Calculated values of work function, surface energy and mean nearest-neighbour distance are reported here for 9 films that contain tantalum. All calculations used PBE as implemented in CP2K.

| crystal | crystal structure | film | work function (eV) | surface energy (J/m²) | mean nearest-neighbour distance (Å) |
|---|---|---|---|---|---|
| TaNbN2(010) | Imm2 | 7.2 Å | 4.8 | 3.19 | 2.1165 |
| TaW2(001) | Fmmm | 20.3 Å | 4.9 | 3.25 | 2.7369 |
| TaC(11-20) | P6_3/mmc | 3.7 Å | 3.8 | 2.30 | 2.0326 |
| Ta3B4(010) | Immm | 4.9 Å | 4.7 | 3.83 | 2.0278 |
| TaGe2(0001) | P6_222 | 11.2 Å | 4.4 | 1.73 | 2.6148 |
| TaNbC2(11-20) | P-6m2 | 5.5 Å | 4.0 | 2.09 | 2.0844 |
| Ta2AsP(010) | Imm2 | 6.8 Å | 4.9 | 2.46 | 2.5236 |
| TaAgW3(010) | Cm | 4.6 Å | 4.6 | 2.34 | 2.6449 |
| TaN(11-20) | WC type | 7.3 Å | 4.5 | 3.18 | 2.1415 |

A higher surface energy mostly goes with a larger work function in this table. Ta3B4(010) and Ta2AsP(010) do not follow this tendency. Ta3B4(010) has the higher surface energy (3.83 J/m² against 2.46 J/m²), but its work function is smaller (4.7 eV against 4.9 eV).